# Mean nearest-neighbour distance, band gap and density of crystals that contain zinc

We run vdW-DF-cx calculations in SIESTA 5.4.2 on 9 crystals that contain zinc and collect their mean nearest-neighbour distance, band gap and density in the table below. The mean atomic mass in the table doesn't come from the calculations. We get it straight from the formula.

| crystal | mean nearest-neighbour distance (Å) | mean atomic mass (u) | band gap (eV) | density (g/cm³) |
|---|---|---|---|---|
| ZnCdTe2 (R-3m) | 2.9178 | 108 | 0.0 | 7.0 |
| ZnHg4Te5 (Imm2) | 2.7393 | 151 | 0.0 | 7.6 |
| ZnFeO2 (P-6m2) | 1.9982 | 38 | 0.0 | 5.6 |
| Zn2Sn3O5 (R-3m) | 2.3268 | 57 | 0.0 | 7.0 |
| ZnSnS2 (P-6m2) | 2.4526 | 62 | 0.7 | 3.8 |
| ZnTe (zinc blende) | 2.6674 | 96 | 1.2 | 5.5 |
| Mg3Zn2CdSe6 (P3m1) | 2.5260 | 66 | 1.5 | 4.3 |
| MgZn2O3 (Imm2) | 1.9839 | 34 | 1.6 | 4.7 |
| Mg3ZnO4 (Pmm2) | 2.0251 | 25 | 1.9 | 3.7 |

The table shows a clear tendency. Crystals whose band gap is larger mostly have a density that is lower. One exception shows up with MgZn2O3 and ZnSnS2: MgZn2O3 has the larger band gap (1.6 eV against 0.7 eV), and still its density is higher, 4.7 g/cm³ against 3.8 g/cm³. Group the 3 crystals that contain magnesium together, and their mean band gap comes to 1.7 eV. The rest come to 0.3 eV.